8 crystals that contain potassium listed. Their density of states near the Fermi level, mean nearest-neighbour distance and density were calculated with vdW-DF-C09, run in SIESTA 5.4.2. The mean atomic mass column comes from the formula, not from the calculations.

| crystal | structure | DOS within 0.2 eV of the Fermi level (states/eV per atom) | mean nearest-neighbour distance (Å) | density (g/cm³) | mean atomic mass (u) |
|---|---|---|---|---|---|
| KLaZrNbO6 | F-43m | 0.248 | 2.1810 | 5.64 | 46 |
| KLaNb2O6 | I-42m | 0.280 | 2.1470 | 5.92 | 46 |
| KNb2BiO6 | I-42m | 0.344 | 2.1500 | 6.79 | 53 |
| KYNb2O6 | I-42m | 0.380 | 2.1194 | 5.47 | 41 |
| K2AgF4 | I4/mmm | 0.397 | 2.2658 | 3.62 | 37 |
| KScNb2O6 | I-42m | 0.601 | 2.1031 | 5.05 | 37 |
| KFeF3 | I4/mcm | 0.810 | 2.1944 | 3.74 | 30 |
| K2AgWBr6 | Fm-3m | 1.162 | 2.7944 | 4.85 | 85 |

Largest value of density of states near the Fermi level is for K2AgWBr6 (1.162 states/eV per atom). Smallest is for KLaZrNbO6 (0.248 states/eV per atom). Crystals with a higher density mostly have a lower density of states near the Fermi level. Not without exceptions. Compare KNb2BiO6 and KLaZrNbO6. KNb2BiO6 has the higher density, 6.79 g/cm³ against 5.64 g/cm³. But its density of states near the Fermi level is higher, 0.344 states/eV per atom against 0.248 states/eV per atom. Series with one element swapped down its group: KScNb2O6 0.601 states/eV per atom, KYNb2O6 0.380 states/eV per atom, KLaNb2O6 0.280 states/eV per atom. Each step lowers density of states near the Fermi level. Average density of states near the Fermi level: 0.371 states/eV per atom over the 5 crystals that contain niobium, 0.790 states/eV per atom over all others.